### Table of minimum direct gap and surface energy for films with (11-20) faces

None of the numbers below were measured. The minimum direct gap and surface energy of these 10 films with (11-20) faces were calculated with PBE+D3(BJ) in SIESTA.

| crystal | crystal structure | film | minimum direct gap (eV) | surface energy (J/m²) |
|---|---|---|---|---|
| KCaCO3F(11-20) | P-6m2 | 7.6 Å | 4.237 | 0.70 |
| Ag2BrCl(11-20) | R-3m | 7.9 Å | 1.290 | 0.52 |
| LuCuIN(11-20) | P3m1 | 3.7 Å | 1.944 | 0.89 |
| HgCdTe2(11-20) | R3m | 4.6 Å | 1.875 | 0.36 |
| RbLaCl4(11-20) | R-3m | 10.2 Å | 3.847 | 0.30 |
| CsRbH2(11-20) | R-3m | 11.0 Å | 2.207 | 0.34 |
| Li3As(11-20) | P6/mmm | 4.5 Å | 1.466 | 0.65 |
| GaInSb2(11-20) | P3m1 | 6.7 Å | 1.016 | 0.54 |
| CdSe(11-20) | wurtzite | 4.3 Å | 2.343 | 0.41 |
| In2AsP(11-20) | R3m | 4.3 Å | 1.908 | 0.63 |

No crystal in the table exceeds the minimum direct gap of KCaCO3F(11-20), at 4.237 eV, and none falls below that of GaInSb2(11-20), at 1.016 eV. Sorting the crystals by surface energy does not bring any clear order to their minimum direct gaps.